### Table of substitution energy and density of states near the Fermi level for point defects in crystals that contain silver

The substitution energy and density of states near the Fermi level given here for 15 point defects in crystals that contain silver are results of r2SCAN calculations run in VASP.

| crystal | crystal structure | defect | substitution energy (eV) | DOS within 0.4 eV of the Fermi level (states/eV per atom) |
|---|---|---|---|---|
| Ag5Pb2O6 | P-31m | Sn-doped, cell of 26 atoms | -2.17 | 0.113 |
| AgSbTe2 | R-3m | Mg-doped, cell of 28 atoms | -1.30 | 0.185 |
| Ag | P6_3/mmc | Bi-doped, cell of 48 atoms | 0.55 | 0.258 |
| LiAg2Sn | Heusler | Hf-doped, cell of 32 atoms | 1.72 | 0.276 |
| AlAg | Pm | Zn-doped, cell of 32 atoms | 0.06 | 0.281 |
| AgBiTe2 | R-3m | Sb-doped, cell of 28 atoms | 0.82 | 0.281 |
| Al4Ag3 | I4/mmm | Au-doped, cell of 35 atoms | -0.23 | 0.286 |
| SrAg2Ge2 | I4/mmm | Ba-doped, cell of 25 atoms | 0.07 | 0.318 |
| Na3In2Ag | Fd-3m | Zn-doped, cell of 24 atoms | 0.18 | 0.331 |
| ZrAg5Sn2 | Pmm2 | Bi-doped, cell of 32 atoms | 0.48 | 0.399 |
| Ag3BiTe4 | C2/m | Sb-doped, cell of 24 atoms | 0.62 | 0.419 |
| Ag4TeSe5 | I4/m | Cl-doped, cell of 30 atoms | -0.98 | 0.430 |
| AgPd2Sn | P4/mmm | Au-doped, cell of 32 atoms | 0.63 | 0.478 |
| Ta2Al5Ag | P4/mmm | Cu-doped, cell of 32 atoms | -0.96 | 0.488 |
| TiAg | P4/nmm | Ta-doped, cell of 32 atoms | 0.52 | 0.577 |

The substitution energy ranges from -2.17 eV for Sn-doped Ag5Pb2O6 to 1.72 eV for Hf-doped LiAg2Sn. The table shows no clear relation between the density of states near the Fermi level and the substitution energy. For the 3 crystals that contain tin, the mean substitution energy is 0.94 eV, against -0.23 eV for the rest. The defects considered here are neutral. Defect energies are given for exchange of atoms with the pure elements.